# Calculated elastic constant C12, longitudinal speed of sound, mean nearest-neighbour distance and Poisson's ratio for crystals that contain caesium

Calculations with PBEsol in SIESTA 5.4.2 provide the elastic constant C12, longitudinal speed of sound, mean nearest-neighbour distance and Poisson's ratio of 7 crystals that contain caesium, which are given in the table below.

| crystal | structure | C12 (GPa) | longitudinal speed of sound (km/s) | mean nearest-neighbour distance (Å) | Poisson's ratio |
|---|---|---|---|---|---|
| CsBi | P4/mmm | 0.11 | 2.7 | 3.545 | 0.1966 |
| CsF | rock salt | 17.57 | 3.2 | 2.933 | 0.3405 |
| CsCrS2 | R-3m | 31.28 | 4.8 | 2.656 | 0.2520 |
| CsCdCl3 | cubic perovskite | 23.76 | 4.0 | 2.801 | 0.3124 |
| CsBr | rock salt | 6.29 | 2.8 | 3.539 | 0.2940 |
| CsCl | rock salt | 8.21 | 3.1 | 3.401 | 0.2897 |
| Cs2NaYCl6 | Fm-3m | 10.49 | 3.5 | 2.842 | 0.2704 |

If the crystals are ranked by longitudinal speed of sound, the ranking by mean nearest-neighbour distance appears exactly reversed. The mean nearest-neighbour distance ranges from 2.656 Å for CsCrS2 to 3.545 Å for CsBi. The mean nearest-neighbour distance increases at every step of the series CsF 2.933 Å, CsCl 3.401 Å, CsBr 3.539 Å, in which one element is replaced by the next one down its group.